## Computed values of minimum direct gap and electron affinity for films that contain nitrogen

The table below lists the minimum direct gap and electron affinity of 13 films that contain nitrogen, as I calculated them with LAK in VASP 6.6.1. The crystal structures come from an earlier relaxation with r2SCAN.

| crystal | crystal structure | film | minimum direct gap (eV) | electron affinity (eV) |
|---|---|---|---|---|
| BaCSNCl(010) | P2_1/m | 9.3 Å | 4.64 | 1.39 |
| Li4HN(110) | I4_1/a | 8.5 Å | 2.07 | 1.55 |
| Hf2N2O(001) | C2/c | 4.8 Å | 0.96 | 2.23 |
| ScGaN2(11-20) | P3m1 | 6.7 Å | 2.34 | 2.35 |
| YN(001) | rock salt | 7.3 Å | 0.95 | 2.45 |
| Sc3InN4(100) | I4/mmm | 4.5 Å | 1.66 | 2.46 |
| NbN(110) | I4_1md | 7.1 Å | 0.22 | 2.60 |
| Sc4AlN5(010) | Immm | 6.7 Å | 1.09 | 2.81 |
| AlN(110) | rock salt | 10.0 Å | 1.61 | 3.11 |
| ScAl5N6(010) | C2/m | 13.2 Å | 1.38 | 3.47 |
| NaNO2(010) | Imm2 | 5.4 Å | 2.99 | 3.79 |
| InAlN2(100) | Pna2_1 | 8.6 Å | 1.55 | 4.03 |
| B3P2N(100) | Imm2 | 6.0 Å | 1.80 | 4.42 |

The minimum direct gap of BaCSNCl(010), 4.64 eV, is the largest in the table, and that of NbN(110), 0.22 eV, is the smallest. The minimum direct gap and the electron affinity do not appear to be related in any clear way here.